**Volume per atom and formation energy for a set of crystals that contain hafnium**

Listed here are the volume per atom and formation energy of 7 crystals that contain hafnium, as obtained from revTPSS calculations run in VASP. One column, the mean atomic mass, comes from the formula rather than from the calculations.

\begin{tabular}{lrrr}
\hline
crystal & volume per atom (Å³) & mean atomic mass (u) & formation energy (eV/atom) \\
\hline
ZrHfTi2Si4Ge4 (C222) & 15.72 & 64.0 & -0.63 \\
HfTaC (P3m1) & 14.67 & 123.8 & -0.69 \\
HfN (zinc blende) & 14.56 & 96.2 & -1.45 \\
HfTiAsC (P3m1) & 14.53 & 78.3 & -0.85 \\
HfTiC2 (P4/mmm) & 11.31 & 62.6 & -1.01 \\
HfSiO4 (I4\_1/amd) & 10.83 & 45.1 & -3.23 \\
Hf2SiGeO8 (Imm2) & 10.70 & 48.8 & -2.74 \\
\hline
\end{tabular}

Of the crystals in the table, ZrHfTi2Si4Ge4 has the highest formation energy (-0.63 eV/atom) and HfSiO4 the lowest (-3.23 eV/atom). In most cases, the crystals with a higher formation energy are also those with a larger volume per atom. Compare HfTiAsC with HfN. The formation energy of HfTiAsC is higher (-0.85 eV/atom against -1.45 eV/atom), while its volume per atom is smaller (14.53 Å³ against 14.56 Å³), contrary to the tendency. It should be remembered that not all of these crystals need be makeable. The calculations do not decide this, and some exist only on paper.